We calculated the formation energy and density of 11 crystals of space group P6/mmm. The method was r2SCAN. The calculations ran in GPAW 26.7.0.

```
crystal   formation energy (eV/atom)  density (g/cm³)
LaIr3B2                        -0.70             14.7
MgCo6Si6                       -0.34              6.0
CaSi2                          -0.33              2.6
HfBe2                          -0.20              8.3
RhPb                           -0.17             12.2
CaZn10Cd                       -0.06              6.7
Ba2PtGe3                        0.03              4.6
BaLi2                           0.04              2.1
MgCo6Sn6                        0.10              8.8
IrPb                            0.22             15.5
CoPb                            0.40             12.2
```

In this table the formation energy and the density show no clear relation. The highest formation energy in the table belongs to CoPb, at 0.40 eV/atom. The lowest belongs to LaIr3B2, at -0.70 eV/atom. The series CoPb 0.40 eV/atom, RhPb -0.17 eV/atom, IrPb 0.22 eV/atom replaces one element by the next one down the group. The formation energy shows no steady trend.